I calculated the volume per atom and density of 14 elemental crystals with PBE+D4. The program used was VASP. The results are collected in the table.

| crystal | volume per atom (Å³) | density (g/cm³) |
|---|---|---|
| Zr (bcc) | 22.36 | 6.8 |
| Br (Cmce) | 30.85 | 4.3 |
| Se (P3_121) | 24.45 | 5.4 |
| Mo (bcc) | 15.46 | 10.3 |
| Cu (fcc) | 11.45 | 9.2 |
| Al (fcc) | 15.86 | 2.8 |
| Sb (Pmmn) | 28.61 | 7.1 |
| Co (hcp) | 10.53 | 9.3 |
| Ca (bcc) | 40.69 | 1.6 |
| Sn (I4_1/amd) | 27.17 | 7.3 |
| Ca (fcc) | 41.84 | 1.6 |
| Cu (Cmcm) | 12.04 | 8.8 |
| S (hcp) | 16.21 | 3.3 |
| Mg (fcc) | 22.68 | 1.8 |

- Most crystals with a higher density show a smaller volume per atom. This does not have to hold for every pair.
- The trend does not hold for Sb and Al. Sb has a density of 7.1 g/cm³, while Al has 2.8 g/cm³. However, Sb has a volume per atom of 28.61 Å³, which is larger than the 15.86 Å³ of Al.
- Sb is denser than Al. This happens although Sb has the larger volume per atom. Its mean atomic mass of 121.8 u is higher than the 27.0 u of Al. That mass difference is the whole explanation.